# Comparing densities of states near the Fermi level across crystals of space group Pmn2_1

For 8 crystals of space group Pmn2_1, the densities of states near the Fermi level were calculated with LDA. The calculations were done in GPAW 26.7.0. The table shows the results. The crystal structures had been relaxed with PBEsol before these calculations. The mean atomic mass column was not calculated. It comes from the formula of each crystal.

```
crystal,mean atomic mass (u),DOS within 0.2 eV of the Fermi level (states/eV per atom)
GaPt2Sb,145,0.26
InCoAuBi,145,0.61
GaPd2Sb,101,0.29
GaNi2Sb,77,0.32
HfTiSi2,71,0.27
ScTaB2,62,0.52
SnGeSiC,58,0.28
CoAgSi2,56,0.39
```

Among these crystals, the density of states near the Fermi level is highest for InCoAuBi, with 0.61 states/eV per atom. It is lowest for GaPt2Sb, with 0.26 states/eV per atom. The density of states near the Fermi level does not show a clear connection to the mean atomic mass here.

Of the crystals in the table, 3 contain gallium. Their mean density of states near the Fermi level is 0.29 states/eV per atom. The mean density of states near the Fermi level of all others is 0.41 states/eV per atom. In the series GaNi2Sb 0.32 states/eV per atom, GaPd2Sb 0.29 states/eV per atom, GaPt2Sb 0.26 states/eV per atom, one element is replaced by the next one down its group. Each step decreases the density of states near the Fermi level.